## Change in volume per atom and substitution energy of point defects in crystals that contain nitrogen

We worked through 16 point defects in crystals that contain nitrogen in UPET 0.3.1, computing the change in volume per atom and substitution energy of each with PET-OMat-S, and the results went into the table below.

| crystal | crystal structure | defect | change in volume (%) | substitution energy (eV) |
|---|---|---|---|---|
| ScAl3In2N6 | P3m1 | Sn-doped, cell of 36 atoms | -0.6 | -0.040 |
| LiSi2N3 | Cmc2_1 | In-doped, cell of 36 atoms | 4.2 | 5.212 |
| GaN | zinc blende | B-doped, cell of 32 atoms | -3.8 | 0.245 |
| Sc2AlN3 | Cmc2_1 | Pb-doped, cell of 36 atoms | 3.1 | 5.766 |
| Ga2InN3 | P3m1 | Zn-doped, cell of 36 atoms | 0.6 | 1.775 |
| Al2GaInN4 | P-42m | Ge-doped, +1% biaxial strain in the (001) plane, cell of 32 atoms | -0.3 | 1.065 |
| Al3AsPN | Imm2 | Ge-doped, cell of 30 atoms | 0.1 | 1.111 |
| Sc3In2N5 | C2/m | Ca-doped, cell of 30 atoms | 1.5 | 2.409 |
| Ti6CN5 | Cmmm | Mo-doped, cell of 24 atoms | 0.3 | 2.967 |
| ZrNbN2 | P-3m1 | C-doped, cell of 32 atoms | 0.2 | 1.153 |
| HfTi7N4 | Amm2 | P-doped, cell of 24 atoms | 4.6 | 2.489 |
| LaNiBN | P4/nmm | Cu-doped, cell of 32 atoms | 0.6 | 0.720 |
| ScAl2GaN4 | P3m1 | Si-doped, cell of 32 atoms | -0.6 | 1.042 |
| HfTi2N3 | P-3m1 | Sn-doped, cell of 24 atoms | 2.7 | 6.623 |
| AlN | zinc blende | Se-doped, cell of 54 atoms | 2.8 | 3.706 |
| TaNb2N3 | P-6m2 | Mo-doped, cell of 24 atoms | -0.6 | 1.292 |

- On the whole, change in volume per atom and substitution energy moved together here. Where the change in volume per atom was larger, the substitution energy was mostly higher.
- Take Cu-doped LaNiBN and Mo-doped TaNb2N3. Cu-doped LaNiBN had a larger change in volume per atom (0.6 % vs. -0.6 %) but a lower substitution energy (0.720 eV vs. 1.292 eV), which went against the trend.
- We saw the same thing again with P-doped HfTi7N4 and Sn-doped HfTi2N3. Of the two, P-doped HfTi7N4 had the larger change in volume per atom (4.6 % versus 2.7 %), and still it had the lower substitution energy, 2.489 eV versus 6.623 eV.
- We grouped together the 3 crystals that contain titanium. Their substitution energy averaged 4.026 eV, while the other crystals averaged 1.958 eV.

Each defect was neutral, and its energy counted atoms as exchanged with the pure elements.